Computed gap between filled and empty levels, defect formation energy and maximum shift of a host atom of oxygen interstitials

The table contains 10 oxygen interstitials together with their gap between filled and empty levels, defect formation energy and maximum shift of a host atom, which were calculated with r2SCAN+D3(BJ)-ATM in the unnamed plane-wave code.

```
crystal      crystal structure                            defect  gap between filled and empty levels (eV)  defect formation energy (eV)  max. shift of a host atom (Å)
Hf5Se9S                   P3m1  O interstitial, cell of 46 atoms                                     0.475                         -1.63                            2.6
CaF2                  fluorite  O interstitial, cell of 25 atoms                                     4.291                          3.39                            1.6
Ga4CdO7                   C2/c  O interstitial, cell of 25 atoms                                     2.712                          1.65                            0.8
MoS2                  P6_3/mmc  O interstitial, cell of 25 atoms                                     0.894                          1.75                            0.8
GeSnO4                    Cmmm  O interstitial, cell of 25 atoms                                     2.112                          2.18                            0.7
AlGa2InO6                   R3  O interstitial, cell of 41 atoms                                     2.976                          2.47                            0.7
Zn5Cd2Se2S5                R3m  O interstitial, cell of 43 atoms                                     1.772                          0.33                            0.6
PtSnSe2S2                 P3m1  O interstitial, cell of 25 atoms                                     0.684                         -0.84                            0.5
AlP                   wurtzite  O interstitial, cell of 49 atoms                                     2.089                         -1.84                            0.4
Be4CdSe2S3                 R3m  O interstitial, cell of 41 atoms                                     2.192                         -0.22                            0.4
```

The O interstitial in CaF2 came out with the largest gap between filled and empty levels, 4.291 eV, and the O interstitial in Hf5Se9S with the smallest gap between filled and empty levels, 0.475 eV. Crystals with a higher defect formation energy tended to have a larger gap between filled and empty levels as well. This did not hold for the O interstitial in MoS2 and the O interstitial in Be4CdSe2S3. The defect formation energy of the O interstitial in MoS2 was higher, 1.75 eV against -0.22 eV, yet its gap between filled and empty levels was smaller, 0.894 eV against 2.192 eV. A second departure from the tendency appeared for the O interstitial in GeSnO4 against the O interstitial in Ga4CdO7. The higher defect formation energy belonged to the O interstitial in GeSnO4 (2.18 eV, compared with 1.65 eV for the O interstitial in Ga4CdO7), but the gap between filled and empty levels we calculated for the O interstitial in GeSnO4 (2.112 eV) is smaller than that for the O interstitial in Ga4CdO7 (2.712 eV).

The defects were neutral, and their energies were taken for atoms exchanged with the pure elements.